**Calculated mean nearest-neighbour distance, work function and density of states near the Fermi level: films with (001) faces that contain tantalum**

Each row holds one of 10 films with (001) faces that contain tantalum. The columns give mean nearest-neighbour distance, work function and density of states near the Fermi level. The values come from calculations with PBE in VASP.

<table>
<tr><th>crystal</th><th>crystal structure</th><th>film</th><th>mean nearest-neighbour distance (Å)</th><th>work function (eV)</th><th>DOS within 0.2 eV of the Fermi level (states/eV per atom)</th></tr>
<tr><td>TaNbW2(001)</td><td>C2/c</td><td>4.6 Å</td><td>2.608</td><td>4.529</td><td>1.3</td></tr>
<tr><td>Ta2Au5(001)</td><td>–</td><td>12 Å, Ta at the surface</td><td>2.795</td><td>4.862</td><td>1.2</td></tr>
<tr><td>TaNb2(001)</td><td>Fmmm</td><td>7.0 Å</td><td>2.810</td><td>4.597</td><td>1.2</td></tr>
<tr><td>Ta(001)</td><td>–</td><td>10 Å, Ta at the surface</td><td>2.796</td><td>3.808</td><td>0.9</td></tr>
<tr><td>Ta3Si5Ge(001)</td><td>C2</td><td>13.3 Å</td><td>2.573</td><td>4.251</td><td>0.6</td></tr>
<tr><td>TaNi3(001)</td><td>Pmmn</td><td>9.1 Å</td><td>2.500</td><td>4.385</td><td>0.6</td></tr>
<tr><td>Ta2VC3(001)</td><td>–</td><td>14 Å, Ta at the surface</td><td>2.138</td><td>3.980</td><td>0.6</td></tr>
<tr><td>Ta4Nb2V3C9(001)</td><td>–</td><td>14 Å, Nb at the surface</td><td>2.132</td><td>3.679</td><td>0.6</td></tr>
<tr><td>Ta4N5(001)</td><td>I4/m</td><td>6.4 Å</td><td>2.068</td><td>2.841</td><td>0.3</td></tr>
<tr><td>TaC(001)</td><td>–</td><td>13 Å, Ta at the surface</td><td>2.184</td><td>3.639</td><td>0.3</td></tr>
</table>

The table shows a tendency. As the work function grows, the density of states near the Fermi level mostly grows as well. One exception is TaNi3(001). Its work function of 4.385 eV exceeds the 3.808 eV of Ta(001). Its density of states near the Fermi level, 0.6 states/eV per atom, is nevertheless lower than the 0.9 states/eV per atom of Ta(001). At 4.862 eV, Ta2Au5(001) has the largest work function in the table. At the other end stands Ta4N5(001), with 2.841 eV.